# Calculated minimum direct gap and mean nearest-neighbour distance of crystals of three elements

Given below: minimum direct gap and mean nearest-neighbour distance of 14 crystals of three elements. All values were calculated with r2SCAN, using GPAW.

| crystal | minimum direct gap (eV) | mean nearest-neighbour distance (Å) |
|---|---|---|
| Na4SeS (P4/mmm) | 2.80 | 2.8624 |
| KLiTe2 (P6_3/mmc) | 0.33 | 3.0338 |
| Ca2PBr (P-6m2) | 1.78 | 2.8833 |
| CaPbO3 (I4/mcm) | 0.59 | 2.2049 |
| K4CdSb2 (R-3m) | 1.23 | 3.1786 |
| MgAl2S4 (spinel) | 3.01 | 2.4205 |
| Cs2PdBr6 (Fm-3m) | 0.89 | 2.7922 |
| HfPdSn (half-Heusler) | 1.56 | 2.7389 |
| Cd2SeS (P-4m2) | 1.21 | 2.5773 |
| Si5GeSn2 (Cmm2) | 0.40 | 2.4479 |
| Cs3ScCl6 (Fm-3m) | 4.65 | 2.8715 |
| Tl3AsS3 (R3m) | 1.37 | 2.5946 |
| CaMg2As2 (P-3m1) | 2.33 | 2.7306 |
| Cu3AgCl4 (P-43m) | 0.76 | 2.3690 |

In this table, mean nearest-neighbour distance and minimum direct gap show no clear relation.